Table of band gaps for crystals that contain gallium

Values of band gaps for 7 crystals that contain gallium follow. They were calculated with GLLB-SC in GPAW. All calculations used structures relaxed earlier with r2SCAN+D3(BJ). The mean atomic mass is not calculated but follows from the formula.

| crystal | structure | band gap (eV) | mean atomic mass (u) |
|---|---|---|---|
| ZnGa2S4 | I-4 | 4.067 | 48 |
| GaS | C2/m | 3.086 | 51 |
| Ga2SeS | R3m | 2.239 | 63 |
| Ga8Se5S3 | Cm | 2.116 | 66 |
| Ga8Te3Se5 | P3m1 | 1.034 | 83 |
| GaIn5Se4S2 | Cm | 1.272 | 85 |
| Ga6In2Te3Se5 | P3m1 | 1.069 | 89 |

- In most cases a crystal with a higher mean atomic mass has a smaller band gap.
- GaIn5Se4S2 is an exception: its mean atomic mass is higher than that of Ga8Te3Se5 (85 u against 83 u), yet its band gap is larger (1.272 eV against 1.034 eV).
- Of all entries, ZnGa2S4 has the largest band gap and Ga8Te3Se5 the smallest band gap, at 4.067 eV and 1.034 eV.